The table below lists the calculated maximum shift of a host atom and maximum gap near the Fermi level of 9 lithium interstitials, obtained with r2SCAN in VASP 6.6.1.

| crystal | crystal structure | defect | max. shift of a host atom (Å) | max. gap near the Fermi level (eV) |
|---|---|---|---|---|
| LiNbO3 | R3c | Li interstitial, cell of 41 atoms | 0.4 | 3.5 |
| Ge2SiN4 | I-42d | Li interstitial, cell of 29 atoms | 0.2 | 2.8 |
| ZnSb2O4 | P4_2/mbc | Li interstitial, cell of 29 atoms | 0.7 | 2.8 |
| Na3ClO | Pm-3m | Li interstitial, cell of 41 atoms | 0.5 | 2.5 |
| HfSiSn2O8 | Immm | Li interstitial, cell of 25 atoms | 0.4 | 2.5 |
| SiGeSn2O8 | I-4 | Li interstitial, cell of 25 atoms | 0.2 | 2.3 |
| GeC | zinc blende | Li interstitial, cell of 33 atoms | 0.1 | 1.8 |
| Al5InAs6 | Cm | Li interstitial, cell of 25 atoms | 0.1 | 1.7 |
| GaAs | zinc blende | Li interstitial, cell of 33 atoms | 0.1 | 0.9 |

- Reading down the column, the Li interstitial in LiNbO3 has the largest maximum gap near the Fermi level, 3.5 eV, and the Li interstitial in GaAs the smallest, 0.9 eV.
- Next, set maximum gap near the Fermi level against maximum shift of a host atom. On the whole, the crystals with a larger maximum gap near the Fermi level are those with a larger maximum shift of a host atom.
- Against the tendency, the Li interstitial in Ge2SiN4 combines a larger maximum gap near the Fermi level than the Li interstitial in Na3ClO (2.8 eV against 2.5 eV) with a maximum shift of a host atom that is smaller (0.2 Å against 0.5 Å).
- Averaged over the 5 crystals that contain oxygen, the maximum gap near the Fermi level comes to 2.7 eV, compared with 1.8 eV for the rest.